# Calculated median optical transition energy and extinction coefficient at 193 nm for crystals that contain oxygen

Below are the calculated median optical transition energy and extinction coefficient at 193 nm of 16 crystals that contain oxygen. The calculations used r2SCAN+rVV10 (shifted to the HSE06 gap) as implemented in VASP. The mean atomic mass is not a result of the calculations, but follows directly from the chemical formula.

```
crystal           mean atomic mass (u)  median optical transition energy (eV)  extinction coefficient at 193 nm
ScFeO3 (P4mm)                       30                                   8.32                             0.949
Sc2Ge2O5 (P-3m1)                    35                                   5.86                             1.995
Mg2ZnGe3O6 (Pm)                     36                                   7.19                             0.909
Ge2O3 (R-3)                         39                                   9.07                             0.739
Ge3SnO6 (R3)                        43                                   8.56                             0.884
Mg2ZnSn3O6 (Pm)                     47                                   6.03                             1.197
GeSnO3 (R-3)                        48                                   8.18                             0.829
LaFeO3 (P4mm)                       49                                   8.55                             1.851
In2Ge2O5 (P-3m1)                    51                                   5.35                             1.889
GeSn3O6 (R3)                        52                                   7.70                             0.821
Sn2O3 (R-3)                         57                                   7.14                             0.810
BiFeO3 (P4mm)                       63                                   7.20                             1.415
Lu2Ge2O5 (P-3m1)                    64                                   6.10                             1.945
SiPb5O8 (P-1)                       85                                   6.52                             1.484
GePb5O8 (P-1)                       88                                   6.44                             1.457
SnPb5O8 (P-1)                       92                                   6.53                             1.561
```

Among these crystals, Ge2O3 has the highest median optical transition energy, 9.07 eV, and In2Ge2O5 has the lowest, 5.35 eV. Crystals with a higher extinction coefficient at 193 nm tend to have a lower median optical transition energy, though not in every case. A departure from this pattern is seen for LaFeO3 and Sn2O3. Their extinction coefficients at 193 nm are 1.851 and 0.810, so LaFeO3 has the higher extinction coefficient at 193 nm, but the median optical transition energies are 8.55 eV and 7.14 eV, so the median optical transition energy of LaFeO3 is higher. The comparison of SnPb5O8 with Mg2ZnSn3O6 also runs against the tendency. The extinction coefficient at 193 nm of SnPb5O8 is higher (1.561 versus 1.197), but its median optical transition energy is higher (6.53 eV versus 6.03 eV). The series SiPb5O8 6.52 eV, GePb5O8 6.44 eV, SnPb5O8 6.53 eV differs in a single element, taken from successive rows of one group, and its median optical transition energy goes up at some steps and down at others. Separating the table into crystals that contain iron and those that do not gives mean median optical transition energies of 8.02 eV for the 3 in the first group and 6.97 eV for the rest.